Young's modulus and density of crystals of two elements

For 7 crystals of two elements, we calculated the Young's modulus and density with vdW-DF-C09, using SIESTA 5.4.2, and collect the results here.

| crystal | structure | Young's modulus (GPa) | density (g/cm³) |
|---|---|---|---|
| AgAu | P4/mmm | 97.34 | 14.84 |
| AgPb | CsCl type | 32.33 | 11.31 |
| RuO2 | Pa-3 | 416.25 | 7.84 |
| WO3 | P6/mmm | 287.19 | 6.37 |
| CdCl2 | CdI2 type | 32.47 | 4.23 |
| MgSe | zinc blende | 42.59 | 3.20 |
| Li3As | Fm-3m | 84.85 | 2.75 |

Of all entries, AgAu has the highest density, at 14.84 g/cm³, and Li3As the lowest, at 2.75 g/cm³. Within this set, Young's modulus and density appear unrelated. AgPb and CdCl2 have nearly the same Young's modulus (32.33 GPa and 32.47 GPa) but clearly different densities (11.31 g/cm³ and 4.23 g/cm³).